# Maximum gap near the Fermi level and maximum atomic spin moment of copper-doped crystals that contain sulfur

Each row gives the maximum gap near the Fermi level and maximum atomic spin moment of one of 8 copper-doped crystals that contain sulfur, as calculated with PBEsol in GPAW 26.7.0.

| crystal | crystal structure | defect | max. gap near the Fermi level (eV) | max. spin moment of an atom (μB) |
|---|---|---|---|---|
| MnS | R-3m | Cu-doped, cell of 28 atoms | 0.20 | 3.916 |
| Zn3SO6 | R3 | Cu-doped, cell of 40 atoms | 0.91 | 0.555 |
| Zr2HfSnS2O6 | Fmm2 | Cu-doped, cell of 24 atoms | 0.82 | 0.528 |
| CaMgS2 | R-3m | Cu-doped, cell of 28 atoms | 2.17 | 0.394 |
| Mg3CdS4 | R3m | Cu-doped, −1.5% biaxial strain in the (111) plane, cell of 32 atoms | 2.22 | 0.374 |
| Mg3Se2S | Imm2 | Cu-doped, cell of 30 atoms | 2.02 | 0.328 |
| MgCdSeS | P3m1 | Cu-doped, cell of 36 atoms | 1.20 | 0.310 |
| SiS2 | I-42d | Cu-doped, cell of 24 atoms | 2.32 | 0.138 |

- The tendency is clear but not strict: a larger maximum atomic spin moment usually means a smaller maximum gap near the Fermi level.
- An exception: Cu-doped CaMgS2, with maximum atomic spin moment 0.394 μB, has a maximum gap near the Fermi level of 2.17 eV, while Cu-doped MgCdSeS, with maximum atomic spin moment 0.310 μB, has 1.20 eV. So Cu-doped CaMgS2 has the larger maximum atomic spin moment, but its maximum gap near the Fermi level is larger.
- Of all entries, Cu-doped MnS has the largest maximum atomic spin moment, at 3.916 μB, and Cu-doped SiS2 the smallest, at 0.138 μB.